**Density, volume per atom and formation energy across crystals that contain silver**

Calculations with vdW-DF-C09, run in SIESTA 5.4.2, supply the density, volume per atom and formation energy of the 14 crystals that contain silver in the table.

| crystal | density (g/cm³) | volume per atom (Å³) | formation energy (eV/atom) |
|---|---|---|---|
| AgInTe2 (I-42d) | 5.85 | 33.884 | -0.135 |
| Ag2HgSnSe4 (I-42m) | 6.38 | 27.697 | -0.134 |
| ZnAg2GeTe2Se2 (P1) | 5.99 | 26.592 | -0.114 |
| LaAg2 (cubic Laves) | 8.80 | 22.294 | -0.182 |
| NiAg2PdSn4 (P-3m1) | 8.60 | 20.644 | -0.136 |
| In5Ag9 (P3m1) | 9.20 | 19.921 | 0.081 |
| K2AgF4 (I4/mmm) | 3.62 | 17.193 | -2.377 |
| InCuAg2 (P4/mmm) | 9.73 | 16.807 | 0.047 |
| In2NiCuAg4 (Pmm2) | 9.85 | 16.501 | 0.042 |
| Cu3Ag3Sn2 (Pmm2) | 9.60 | 16.245 | 0.058 |
| Ag9Pd5 (P3m1) | 11.17 | 15.964 | 0.004 |
| ZnAg3 (P6_3/mmc) | 10.18 | 15.861 | -0.055 |
| Zn3Ag5 (Amm2) | 9.87 | 15.466 | -0.072 |
| GaAgO2 (P4/mmm) | 6.88 | 12.642 | -0.837 |

GaAgO2 has the smallest volume per atom of the set and AgInTe2 the largest, with 12.642 Å³ and 33.884 Å³. The table shows a tendency for the volume per atom to decrease as the density increases.

Compare InCuAg2 with GaAgO2: the density of InCuAg2, 9.73 g/cm³, exceeds that of GaAgO2, 6.88 g/cm³, yet the volume per atom of InCuAg2, 16.807 Å³, is larger than the 12.642 Å³ of GaAgO2. InCuAg2 has more volume per atom than GaAgO2 and is still the denser crystal. Its atoms are heavier on average, at 98.5 u compared with 52.4 u, and this accounts for the difference.